## A data brief on point defects in crystals that contain gallium: change in volume per atom and distance to the site's neighbours

This brief collects calculated values of change in volume per atom and distance to the site's neighbours for 13 point defects in crystals that contain gallium. All calculations were done with PET-MAD-S 1.6 in UPET.

| crystal | crystal structure | defect | change in volume (%) | mean distance to neighbours (Å) |
|---|---|---|---|---|
| AlGa7As8 | Cm | 12.5% Ge | 0.15 | 2.41 |
| AlGaAsN | P3m1 | P-doped, cell of 36 atoms | -0.74 | 2.30 |
| AlGa2As3 | I-4m2 | Mg-doped, cell of 30 atoms | 0.94 | 2.56 |
| Al2Ga3Sb3As2 | R3m | 11.1% Ge | 0.18 | 2.65 |
| LaGa2 | Cmmm | 25% Y, −2.4% biaxial strain in the (11-20) plane | -1.59 | 3.24 |
| SrGa2 | P6/mmm | La-doped, cell of 24 atoms | -1.11 | 3.38 |
| ThGa2 | P6/mmm | Si-doped, −0.75% biaxial strain in the (0001) plane, cell of 24 atoms | -0.36 | 2.41 |
| Ga4As3P | R3m | 8.33% Te | 2.03 | 2.67 |
| AlGa5P2N4 | P3m1 | 8.33% O | 1.04 | 2.11 |
| GaSb | Cmc2_1 | 12.5% Sn, −1% biaxial strain in the (10-10) plane | -0.04 | 2.59 |
| Ga4Sb3As | R3m | 6.25% Si | -0.12 | 2.62 |
| Al5GaAsP5 | Cm | 6.67% S | -0.18 | 2.43 |
| NaGa4 | I4/mmm | Cd-doped, cell of 25 atoms | 0.08 | 3.34 |

The distance to the site's neighbours ranges from 2.11 Å for AlGa5P2N4 with 8.33% O to 3.38 Å for La-doped SrGa2. Knowing the distance to the site's neighbours of a crystal here says little about its change in volume per atom. Taking only the 6 crystals that contain aluminium, the distance to the site's neighbours averages 2.41 Å. The remaining crystals average 2.89 Å. The distance to the site's neighbours of Ga4As3P with 8.33% Te, 2.67 Å, is close to the 2.62 Å of Ga4Sb3As with 6.25% Si. Their values of the change in volume per atom are well apart, 2.03 % and -0.12 %.